Listed here are 10 crystals of three elements together with their density, volume per atom, longitudinal speed of sound and Poisson's ratio. The values come from PET-MAD-S 1.6 calculations run in UPET.

```
crystal   structure  density (g/cm³)  volume per atom (Å³)  longitudinal speed of sound (km/s)  Poisson's ratio
YAlN2          R-3m            5.249                  11.4                                7.91            0.261
TaNbC2          P-6           10.085                  12.3                                6.70            0.270
PtIrMo6       P-4m2           12.977                  15.4                                4.95            0.338
TiTaAl2      P4/mmm            7.193                  16.3                                5.16            0.334
Al4CuPt      P4/mmm            6.089                  16.7                                5.29            0.308
Th4As3P       Im-3m           10.376                  23.7                                3.15            0.425
Mg3SbAs        C2/m            3.779                  23.7                                4.45            0.321
BaSr3Si8        R32            3.636                  23.8                                5.16            0.289
MgZnSe2      Pmc2_1            4.190                  24.5                                4.44            0.321
HgCdTe2      Pmn2_1            6.663                  35.4                                2.92            0.344
```

Of all entries, YAlN2 shows the lowest Poisson's ratio, 0.261, while Th4As3P shows the highest, 0.425. In most cases, a crystal whose Poisson's ratio is higher has a lower longitudinal speed of sound. The trend does not hold for PtIrMo6 and MgZnSe2. Although PtIrMo6 has a higher Poisson's ratio (0.338 versus 0.321), its longitudinal speed of sound is higher, at 4.95 km/s compared with 4.44 km/s.